### Data on point defects in crystals that contain silicon: change in volume per atom, distance to the site's neighbours, maximum atomic spin moment and maximum gap near the Fermi level

The table below lists the change in volume per atom, distance to the site's neighbours, maximum atomic spin moment and maximum gap near the Fermi level of 6 point defects in crystals that contain silicon, calculated with PBEsol in VASP.

| crystal | crystal structure | defect | change in volume (%) | mean distance to neighbours (Å) | max. spin moment of an atom (μB) | max. gap near the Fermi level (eV) |
|---|---|---|---|---|---|---|
| In2Si2O7 | C2/m | 7.14% N | 0.9 | 1.6752 | 0.5 | 1.3 |
| Y2Si2O7 | P2_1/c | 12.5% Zr | -0.8 | 2.1964 | 0.6 | 4.6 |
| MgSiN2 | Pna2_1 | Cu-doped, cell of 32 atoms | -0.7 | 2.0666 | 0.5 | 3.2 |
| SiO2 | Ima2 | 4.17% N | 0.4 | 1.6972 | 0.5 | 4.1 |
| SiGe3O8 | C2 | Al-doped, cell of 24 atoms | 3.0 | 1.7483 | 0.2 | 3.8 |
| In2SiGeO7 | Cm | 16.7% Mg | -0.8 | 2.1088 | 0.2 | 2.5 |

For distance to the site's neighbours, the extremes are Y2Si2O7 with 12.5% Zr with 2.1964 Å and In2Si2O7 with 7.14% N with 1.6752 Å. Crystals with a larger distance to the site's neighbours mostly have a smaller change in volume per atom. One case against the tendency: Al-doped SiGe3O8, with a larger distance to the site's neighbours than In2Si2O7 with 7.14% N (1.7483 Å against 1.6752 Å), has a change in volume per atom of 3.0 %, which is larger than the 0.9 % of In2Si2O7 with 7.14% N.